Listed are 12 crystals that contain tantalum with their maximum zone-centre phonon frequency without LO shift and formation energy, all computed at the PET-OMAD-S level in UPET.

| crystal | max. phonon at Γ, no LO shift (cm⁻¹) | formation energy (eV/atom) |
|---|---|---|
| YTaB4 (Pmmm) | 840.77 | -0.736 |
| Ti2Ta2VC5 (R-3m) | 707.45 | -0.783 |
| HfTa6C7 (Immm) | 669.81 | -0.751 |
| TaAlN (P4/nmm) | 664.02 | -0.720 |
| Ta2PC (P6_3/mmc) | 638.27 | -0.839 |
| Ta5Pt3Si8 (Pm) | 462.26 | -0.462 |
| TiTa2VSi4 (Pmm2) | 432.53 | -0.418 |
| Ta4Si3Ge (Pmmm) | 400.72 | -0.249 |
| HfTaSiGe (Pmmm) | 345.71 | -0.375 |
| Ta2Al5Pt (P4/mmm) | 335.98 | -0.312 |
| TaGe2Pb (P-4m2) | 263.85 | 0.676 |
| ScTi6Ta (P-6m2) | 253.74 | 0.059 |

Maximum zone-centre phonon frequency without LO shift and formation energy tend to run opposite ways: a higher maximum zone-centre phonon frequency without LO shift mostly means a lower formation energy. The tendency fails for YTaB4 compared with Ta2PC: maximum zone-centre phonon frequency without LO shift 840.77 cm⁻¹ against 638.27 cm⁻¹, yet formation energy -0.736 eV/atom against -0.839 eV/atom, so its formation energy is higher despite its higher maximum zone-centre phonon frequency without LO shift.